We calculate maximum atomic spin moment and gap between filled and empty levels for 8 indium-doped crystals with HSE06@PBE, running GPAW 26.7.0, and list the results below. We take structures that were relaxed beforehand with PBEsol, not with the method of these calculations.

```
crystal    crystal structure                             defect  max. spin moment of an atom (μB)  gap between filled and empty levels (eV)
ZrHfN2Cl2                  –  In-doped, sheet, cell of 24 atoms                              0.23                                      1.66
PbF2                    Pnma         In-doped, cell of 24 atoms                              0.31                                      1.28
Hf3Si3N8                  R3         In-doped, cell of 28 atoms                              0.20                                      1.23
SrF2                fluorite         In-doped, cell of 24 atoms                              0.34                                      1.19
ZrHfO4                P2_1/m         In-doped, cell of 24 atoms                              0.28                                      1.13
Cs2PdCl4              P4/mmm         In-doped, cell of 28 atoms                              0.22                                      1.03
CsCdBr3             P6_3/mmc         In-doped, cell of 30 atoms                              0.23                                      0.77
CaMgS2                  R-3m         In-doped, cell of 28 atoms                              0.24                                      0.73
```

In this table the maximum atomic spin moment and the gap between filled and empty levels show no clear relation. In-doped ZrHfN2Cl2 has the largest gap between filled and empty levels in the table, at 1.66 eV, and In-doped CaMgS2 the smallest, at 0.73 eV.